The table lists maximum atomic spin moments for 15 crystals that contain ruthenium, calculated with PW91 in FLEUR MaX-R8.1. The crystal structures were relaxed beforehand with PBEsol. Mean atomic masses are taken from the formulas, not from the calculations.

```
crystal,structure,mean atomic mass (u),max. spin moment of an atom (μB)
TiRu2BiO6,R3,55,0.44
Co2RhRu,P4/mmm,80,0.94
Co2NiRu,Cmmm,69,1.31
AgRu3Si2,P6/mmm,78,0.61
HfRuPb2O6,Fm-3m,79,1.22
Sr2ZrRuO6,P4/mmm,46,0.96
Co4NiRu3,Amm2,75,1.46
MgRu2,cubic Laves,75,0.45
Fe2NiRu,P4/mmm,68,2.27
CoRu,P3m1,80,1.45
Co3Ni3Ru2,P-4m2,69,1.25
HoRu2Ge2,I4/mmm,102,3.59
RuPbO3,cubic perovskite,71,0.93
TiFeRuBiO6,R3,51,3.60
Fe2NiRu,R-3m,68,2.18
```

Maximum atomic spin moment: maximum 3.60 μB (TiFeRuBiO6), minimum 0.44 μB (TiRu2BiO6). Sorting by maximum atomic spin moment gives no clear pattern in mean atomic mass. The mean maximum atomic spin moment is 2.68 μB among the 3 crystals that contain iron and 1.22 μB among the others.